# Ionisation energy and mean nearest-neighbour distance of films with (0001) faces

This entry collects calculated values of the ionisation energy and mean nearest-neighbour distance for 9 films with (0001) faces. All calculations were carried out in VASP at the PBE level.

| crystal | crystal structure | film | ionisation energy (eV) | mean nearest-neighbour distance (Å) |
|---|---|---|---|---|
| CaMg2Bi2(0001) | P-3m1 | 15.2 Å | 3.80 | 2.983 |
| SrCd2P2(0001) | P-3m1 | 14.6 Å | 4.19 | 2.727 |
| Cu6Ag2SeO3(0001) | – | 12 Å, Se at the surface | 4.97 | 1.973 |
| Tl6TeO6(0001) | R-3 | 3.7 Å | 5.25 | 2.209 |
| B6P(0001) | R-3m | 7.9 Å | 5.53 | 1.730 |
| MgO(0001) | P6_3/mmc | 10.6 Å | 5.54 | 2.031 |
| Lu2O3(0001) | P-3m1 | 5.8 Å | 6.62 | 2.229 |
| Ga2O3(0001) | R-3c | 6.8 Å | 7.07 | 1.887 |
| LaCl3(0001) | P6_3/m | 4.4 Å | 8.25 | 2.810 |

No consistent relation between the ionisation energy and the mean nearest-neighbour distance can be seen in these data. At the upper end of the ionisation energy values stands LaCl3(0001), with 8.25 eV. At the lower end stands CaMg2Bi2(0001), with 3.80 eV.